## Calculated maximum atomic spin moment and density of states near the Fermi level for crystals that contain oxygen

The maximum atomic spin moment and density of states near the Fermi level in the following table were computed in SIESTA 5.4.2 with AM05, for 10 crystals that contain oxygen.

\begin{tabular}{lrr}
\hline
crystal & max. spin moment of an atom (μB) & DOS within 0.2 eV of the Fermi level (states/eV per atom) \\
\hline
Zn4CuO5 (I-4m2) & 0.0 & 0.47 \\
Zn3Cu2O5 (Imm2) & 0.0 & 0.65 \\
SrRuNO2 (P4/mmm) & 0.0 & 0.73 \\
Sr2RuSnO6 (P4/mmm) & 0.0 & 0.44 \\
Ba2TaRuO6 (Fm-3m) & 0.4 & 0.45 \\
BaRuO3 (cubic perovskite) & 0.7 & 0.78 \\
TiBO3 (R-3c) & 0.9 & 0.64 \\
BaCaRu2O6 (Imm2) & 1.0 & 0.64 \\
BaRu2PbO6 (Imm2) & 1.1 & 0.57 \\
BeNiO2 (P3m1) & 1.5 & 0.27 \\
\hline
\end{tabular}

Knowing the maximum atomic spin moment of one of these crystals doesn't tell you much about its density of states near the Fermi level.